The table below lists the volume per atom and band gap of 9 crystals that contain gallium, calculated with LDA in CP2K.

| crystal | volume per atom (Å³) | band gap (eV) |
|---|---|---|
| ZnAlGaO4 (Imma) | 9.693 | 3.28 |
| RbGaO2 (Fd-3m) | 17.833 | 2.53 |
| Al5GaP3N3 (Cm) | 14.505 | 0.39 |
| YGa6 (Pm-3m) | 27.796 | 0.00 |
| Y4GaSb (R-3m) | 27.547 | 0.00 |
| GaNi3 (Cu3Au type) | 10.680 | 0.00 |
| GaInBi4Sb2Te12 (Pm) | 31.584 | 0.00 |
| Al3Ga2Sb3As2 (R3m) | 25.784 | 0.00 |
| AlGa7Sb4As4 (P3m1) | 25.056 | 0.00 |

In most cases, the crystal with the larger band gap has the smaller volume per atom. An example that does not fit is RbGaO2, whose band gap (2.53 eV) is larger than that of GaNi3 (0.00 eV), although its volume per atom (17.833 Å³) is larger than that of GaNi3 (10.680 Å³). If we take only the 4 crystals that contain antimony, the mean volume per atom is 27.493 Å³, compared with 16.101 Å³ for the remaining ones.